The values in the table are computed ones: the mean nearest-neighbour distance, density, longitudinal speed of sound and estimated Vickers hardness of 15 crystals of three elements, from PBEsol runs in GPAW.

| crystal | mean nearest-neighbour distance (Å) | density (g/cm³) | longitudinal speed of sound (km/s) | estimated Vickers hardness (GPa) |
|---|---|---|---|---|
| AlIn2Sb3 (P3m1) | 2.7345 | 5.3 | 3.86 | 3.6 |
| InAlSb2 (P3m1) | 2.7024 | 5.1 | 4.03 | 3.8 |
| In3As2N (I-4m2) | 2.4258 | 6.1 | 4.27 | 4.3 |
| AlIn3As4 (Pmm2) | 2.5442 | 5.2 | 4.38 | 4.5 |
| GaAlSb2 (P-4m2) | 2.6539 | 4.9 | 4.38 | 4.6 |
| Ga3In2As5 (C2) | 2.4981 | 5.4 | 4.39 | 5.0 |
| In3AsP2 (P3m1) | 2.5546 | 5.1 | 4.54 | 4.6 |
| In4AsP3 (I-42m) | 2.5521 | 5.0 | 4.61 | 4.7 |
| AlGa5As6 (P3m1) | 2.4625 | 5.0 | 5.05 | 6.3 |
| AlIn5P6 (P-4m2) | 2.5008 | 4.5 | 5.12 | 5.2 |
| Al4Sb3P (P-43m) | 2.5152 | 3.9 | 5.14 | 4.8 |
| Al3SbAs2 (Imm2) | 2.4919 | 3.9 | 5.35 | 5.3 |
| Al8SbAs7 (Pm) | 2.4707 | 3.8 | 5.58 | 5.5 |
| Al3As2P (P3m1) | 2.4145 | 3.3 | 6.35 | 6.2 |
| Al2InP3 (P3m1) | 2.3910 | 3.3 | 6.37 | 6.1 |

The estimated Vickers hardness spans the range from 3.6 GPa for AlIn2Sb3 to 6.3 GPa for AlGa5As6. If you compare two crystals from the table, the one with the higher estimated Vickers hardness usually also has the higher longitudinal speed of sound. Compare AlGa5As6 with Al3SbAs2. Although AlGa5As6 has a higher estimated Vickers hardness (6.3 GPa versus 5.3 GPa), its longitudinal speed of sound is lower (5.05 km/s versus 5.35 km/s).